# Crystals of two elements compared by maximum zone-centre phonon frequency without LO shift, basal-plane product of resistivity and mean free path and density

What follows is a table of maximum zone-centre phonon frequency without LO shift, basal-plane product of resistivity and mean free path and density for 9 crystals of two elements, all of it calculated with PBEsol in the unnamed code.

| crystal | structure | max. phonon at Γ, no LO shift (cm⁻¹) | basal-plane product of resistivity and mean free path (×10⁻¹⁶ Ω m²) | density (g/cm³) |
|---|---|---|---|---|
| PtRu | P4/nmm | 238 | 4.55 | 17.36 |
| Ta2Nb3 | R-3m | 191 | 5.27 | 12.11 |
| CuPd3 | I4/mmm | 234 | 6.71 | 11.48 |
| Cu2Ag | P4/nmm | 237 | 8.63 | 9.48 |
| GaAg | WC type | 186 | 10.54 | 8.91 |
| Zr2N | CdI2 type | 509 | 9.87 | 6.81 |
| TiGa2 | I4/mmm | 225 | 10.25 | 6.57 |
| Zr2C | R-3m | 575 | 12.93 | 6.41 |
| Ti2N | CdI2 type | 593 | 8.28 | 5.03 |

As a rule of thumb, the basal-plane product of resistivity and mean free path and the density pull in opposite directions here: where the basal-plane product of resistivity and mean free path is larger, the density tends to be lower. The tendency does not hold for GaAg compared with Ti2N. Although the basal-plane product of resistivity and mean free path of GaAg is larger (10.54 ×10⁻¹⁶ Ω m² against 8.28 ×10⁻¹⁶ Ω m²), its density, 8.91 g/cm³, is higher than the 5.03 g/cm³ of Ti2N.